**Films that contain nickel: net spin moment per atom and density of states near the Fermi level**

Using WC in FLEUR, net spin moment per atom and density of states near the Fermi level were calculated for 7 films that contain nickel, and the table gives the results. All structures come from an earlier relaxation with PBE, a different method.

```
crystal         crystal structure                     film  net moment per atom (μB)  DOS within 0.2 eV of the Fermi level (states/eV per atom)
FeNi(101)                  P4/mmm                   12.3 Å                     1.672                                                        0.8
Ni3Pt(111)             Cu3Au type                    6.3 Å                     0.679                                                        1.9
Ni2Pd3Pt5(101)                  –  11 Å, Ni at the surface                     0.364                                                        2.0
NiCu(10-10)                  R-3m                    5.8 Å                     0.227                                                        1.1
Ni2Cu3Au(001)                   –  13 Å, Ni at the surface                     0.180                                                        1.0
Ni2WMo(001)                     –   11 Å, W at the surface                     0.000                                                        1.5
NbNi2Mo(001)                    –  11 Å, Nb at the surface                     0.000                                                        1.2
```

Here, knowing the net spin moment per atom of a crystal says little about its density of states near the Fermi level.